Band gaps of crystals that contain fluorine

For 9 crystals that contain fluorine I computed the band gaps with HSE06@PBE in GPAW 26.7.0, and the results are collected in the table below. These calculations start from structures that had already been relaxed with PBE. The mean atomic mass is included for reference and follows from the formula, not from any calculation. Calculations like these do not tell us whether all of these crystals can actually be made, and some of them exist only on paper.

| crystal | structure | mean atomic mass (u) | band gap (eV) |
|---|---|---|---|
| Ag2BrF | P4/nmm | 78.66 | 1.77 |
| HfGaN2F | P-6m2 | 59.05 | 2.66 |
| SnF2 | rutile | 52.24 | 3.65 |
| RbAgGeF6 | P3m1 | 42.22 | 5.05 |
| PbF2 | fluorite | 81.73 | 5.74 |
| Ca2PbF6 | P-3m1 | 44.59 | 6.10 |
| Ba3HfF10 | Pmmm | 55.75 | 7.78 |
| RbNaGeF6 | P3m1 | 32.79 | 7.97 |
| AlF3 | ReO3 type | 20.99 | 9.78 |

The band gap spans from 1.77 eV for Ag2BrF up to 9.78 eV for AlF3. On the whole, a larger band gap goes along with a lower mean atomic mass in this set. One pair that goes against the trend is Ba3HfF10 and RbAgGeF6. The band gap is 7.78 eV for Ba3HfF10 and 5.05 eV for RbAgGeF6, while the mean atomic mass is 55.75 u and 42.22 u, so the mean atomic mass of Ba3HfF10 is higher despite its larger band gap.